Net spin moment per atom and band gap on the k-point mesh for a set of crystals that contain manganese

Calculations with r2SCAN in VASP 6.6.1 provided the net spin moment per atom and band gap on the k-point mesh of 11 crystals that contain manganese, which are summarized in the table below. Before these calculations, all structures were relaxed with PBE+U. Gaps under 0.1 eV are given as zero. The mean atomic mass requires no calculation of the crystal. It is obtained from the formula alone. Whether each of these crystals can be made is not answered by calculations of this type, and some exist only on paper.

| crystal | structure | net moment per atom (μB) | gap on the k-point mesh (eV) | mean atomic mass (u) |
|---|---|---|---|---|
| LiNbMnO4 | P4_322 | 0.00 | 2.5 | 31 |
| Mn2PtO6 | P4_2/mnm | 0.68 | 0.0 | 45 |
| Mn2SnO5 | Cmcm | 0.00 | 0.6 | 39 |
| CsRbMn2F8 | P4/nmm | 0.67 | 0.1 | 40 |
| Mn3Ni4AgO12 | R-3 | 0.70 | 0.0 | 35 |
| Nb2Mn2O7 | Fd-3m | 0.00 | 1.8 | 37 |
| CaMnAgF6 | C2/c | 0.45 | 0.8 | 35 |
| Mn4Co3O8 | C2/m | 0.33 | 0.8 | 35 |
| KMnPtF5 | Imma | 0.00 | 1.0 | 48 |
| BaMn7O12 | Im-3 | 1.35 | 0.0 | 36 |
| MnCr2FeO6 | C2/c | 0.30 | 0.5 | 31 |

The band gap on the k-point mesh and the net spin moment per atom tend to move in opposite directions: a larger band gap on the k-point mesh usually comes with a smaller net spin moment per atom. Not every pair follows the rule. For CaMnAgF6 the band gap on the k-point mesh is 0.8 eV and for MnCr2FeO6 it is 0.5 eV, yet the net spin moment per atom of CaMnAgF6 (0.45 μB) is larger than that of MnCr2FeO6 (0.30 μB).